Using VASP and AM05, we obtained the distance to the site's neighbours and change in volume per atom of 10 point defects in crystals that contain aluminium, listed in the table that follows.

```
crystal     crystal structure                                           defect  mean distance to neighbours (Å)  change in volume (%)
Al2AsP                   P3m1                        N-doped, cell of 48 atoms                           2.0452                 −2.60
Al                        fcc                       Sn-doped, cell of 27 atoms                           2.9127                  2.50
AlNi                CsCl type                       Mn-doped, cell of 32 atoms                           2.4744                  0.19
TiCr3Al2C2               P3m1                                         16.7% Nb                           2.1627                  4.29
AlCdBiTe                  R3m                       Br-doped, cell of 28 atoms                           2.9508                  1.33
Al2Rh            antifluorite                       Ni-doped, cell of 24 atoms                           2.4625                 −1.17
CsAlO2                  Fd-3m                        N-doped, cell of 32 atoms                           1.8455                  0.97
YAl2              cubic Laves                       Lu-doped, cell of 24 atoms                           3.2573                 −0.60
Al4AsP3                 P-4m2  25% Ge, +1.5% biaxial strain in the (001) plane                           2.4303                 −0.12
Al2CoCu                P4/mmm                                           25% Mn                           2.6589                 −0.50
```

Looking at the change in volume per atom, the largest value belongs to TiCr3Al2C2 with 16.7% Nb (4.29 %) and the smallest to N-doped Al2AsP (−2.60 %). Comparing the change in volume per atom with the distance to the site's neighbours, no clear trend emerges across these crystals.